## The maximum atomic spin moment and gap between filled and empty levels of point defects in crystals that contain bismuth

The maximum atomic spin moment and gap between filled and empty levels of 13 point defects in crystals that contain bismuth were computed with PBEsol. VASP was used for all runs, and the table shows the results.

```
crystal      crystal structure                               defect  max. spin moment of an atom (μB)  gap between filled and empty levels (eV)
Li7BiO6                     R3           Cl-doped, cell of 28 atoms                             0.155                                      0.00
Bi2S3                        –                       8.33% P, sheet                             0.157                                      0.00
Na3BiO4                   P2/c           Zr-doped, cell of 32 atoms                             0.195                                      0.00
InBiS3                       –    Ge-doped, sheet, cell of 35 atoms                             0.212                                      0.23
Sc2BiClO4               P4/mmm                              6.25% P                             0.263                                      0.31
MoBi6O12                   R-3            P-doped, cell of 38 atoms                             0.272                                      0.40
ScAlBi2O6                  R-3           Sn-doped, cell of 40 atoms                             0.315                                      0.18
YCd2BiBr2O4                 Pm                                25% S                             0.325                                      0.14
Li2NbBiO6                   R3  Li-on-Nb antisite, cell of 40 atoms                             0.566                                      0.00
GeBi2Te4                     –    Ti-doped, sheet, cell of 28 atoms                             0.703                                      0.00
AlFeBi2O6                   R3           Cd-doped, cell of 40 atoms                             3.687                                      0.00
BiFeO3                     R3c           In-doped, cell of 40 atoms                             3.731                                      0.85
ScFeBi2O6                   R3           Ti-doped, cell of 30 atoms                             3.919                                      0.02
```

Cd-doped AlFeBi2O6 and In-doped BiFeO3 are close in maximum atomic spin moment, at 3.687 μB and 3.731 μB. In gap between filled and empty levels they are far apart, at 0.00 eV and 0.85 eV. Across these crystals, the maximum atomic spin moment says little about the gap between filled and empty levels.